For 9 point defects in crystals that contain oxygen we calculated the maximum atomic spin moment and density of states near the Fermi level with r2SCAN, using VASP, and the results are collected in the table below. The crystal structures had been relaxed beforehand with PBE.

| crystal | crystal structure | defect | max. spin moment of an atom (μB) | DOS within 0.4 eV of the Fermi level (states/eV per atom) |
|---|---|---|---|---|
| MnZn5O6 | P3m1 | 20% Ga | 4.472 | 0.077 |
| SrFeO3 | cubic perovskite | 25% La | 3.439 | 0.200 |
| NaTiO2 | R-3m | Ti vacancy, cell of 27 atoms | 0.459 | 0.209 |
| Sr2HfRuO6 | I4/m | 8.33% Cl | 1.389 | 0.226 |
| TiHClO | Pmm2 | 25% S | 1.495 | 0.245 |
| Cu4O3 | I4_1/amd | O interstitial, cell of 29 atoms | 0.580 | 0.254 |
| HfV2MoO8 | Cmmm | Ni-doped, cell of 24 atoms | 1.625 | 0.324 |
| NiO | I4/mmm | 25% Fe, +2.4% biaxial strain in the (001) plane | 3.800 | 0.356 |
| Co2SiO4 | spinel | Si vacancy, cell of 27 atoms | 2.968 | 0.454 |

Within this table, the density of states near the Fermi level and the maximum atomic spin moment show no clear relation to each other. The highest density of states near the Fermi level in the table belongs to the Si vacancy in Co2SiO4, at 0.454 states/eV per atom, while MnZn5O6 with 20% Ga has the lowest, at 0.077 states/eV per atom.